**Overview of distance to the site's neighbours and change in volume per atom in point defects in crystals that contain lanthanum**

Each row below is one of 18 point defects in crystals that contain lanthanum, with its distance to the site's neighbours and change in volume per atom as calculated by MACE using MACE-MPA-0.

```
crystal	crystal structure	defect	mean distance to neighbours (Å)	change in volume (%)
LaIrGe	I4_1md	Pb-doped, cell of 30 atoms	2.76	2.16
LaCuO2	R-3m	N-doped, cell of 32 atoms	1.78	0.29
LaTeCl	P4/nmm	25% Ba	3.33	5.92
La2AlFeO6	C2/m	4.17% N	1.97	-0.10
LaTiO3	Pnma	Mn-doped, cell of 40 atoms	2.12	1.01
LaAgPbSb	P4/nmm	Zn-doped, cell of 32 atoms	3.23	-0.36
La2Ti2O7	Cmc2_1	Y-doped, cell of 44 atoms	2.38	-0.96
LaRu4P12	Im-3	Ni-doped, cell of 34 atoms	2.34	-0.70
LaInPt	P-62m	16.7% Pb	3.29	0.84
LaC2	I4/mmm	Y-doped, cell of 24 atoms	2.75	-2.11
La3GdPt4Bi4	P-43m	Zn-doped, cell of 24 atoms	3.03	0.85
LaYTa2O8	C2	Mo-doped, cell of 48 atoms	1.92	0.02
LaSi	Pnma	6.25% In	2.71	1.92
La3Pt3Bi4	I-43d	16.7% Hf	3.29	-2.52
LaSb	rock salt	Hf-doped, cell of 32 atoms	3.06	-2.46
Li4La2InTl	R-3m	Zn-doped, cell of 32 atoms	3.05	0.00
LaGaSe2O	Pca2_1	Ge-doped, cell of 40 atoms	2.58	-0.21
La3AlC	Pm-3m	Sb-doped, cell of 40 atoms	3.69	0.35
```

In this table, change in volume per atom and distance to the site's neighbours do not appear to be related in any clear way. The largest change in volume per atom in this set belongs to LaTeCl with 25% Ba (5.92 %). The smallest belongs to La3Pt3Bi4 with 16.7% Hf (-2.52 %).